## Density and net spin moment per atom in crystals that contain vanadium

For 12 crystals that contain vanadium, the density and net spin moment per atom given below were obtained from r2SCAN calculations performed in VASP 6.6.1.

| crystal | structure | density (g/cm³) | net moment per atom (μB) |
|---|---|---|---|
| SrCaZrVO6 | F-43m | 4.85 | 0.10 |
| VSiO4 | I4_1md | 4.52 | 0.17 |
| VSnO4 | Cmmm | 5.89 | 0.17 |
| VCdO3 | Pnma | 6.60 | 0.20 |
| MgV2ZnO6 | Amm2 | 3.43 | 0.20 |
| HfV3O8 | C2/m | 6.09 | 0.25 |
| SrVAs2 | P2_1/c | 4.36 | 0.25 |
| Nb3VO8 | Pmmm | 5.50 | 0.27 |
| Nb3VO8 | Immm | 5.50 | 0.33 |
| V2AlO4 | spinel | 4.49 | 0.71 |
| V4FeS8 | F-43m | 3.69 | 0.77 |
| V5MnGa2Co8 | Amm2 | 8.07 | 0.87 |

V5MnGa2Co8 has the largest net spin moment per atom in the table (0.87 μB), and SrCaZrVO6 the smallest net spin moment per atom (0.10 μB). No clear relation between net spin moment per atom and density is apparent in this table. The 9 crystals that contain oxygen have a mean net spin moment per atom of 0.27 μB, the others one of 0.63 μB. It should be kept in mind that such calculations do not show whether every crystal listed can be made. Some have so far been described only on paper.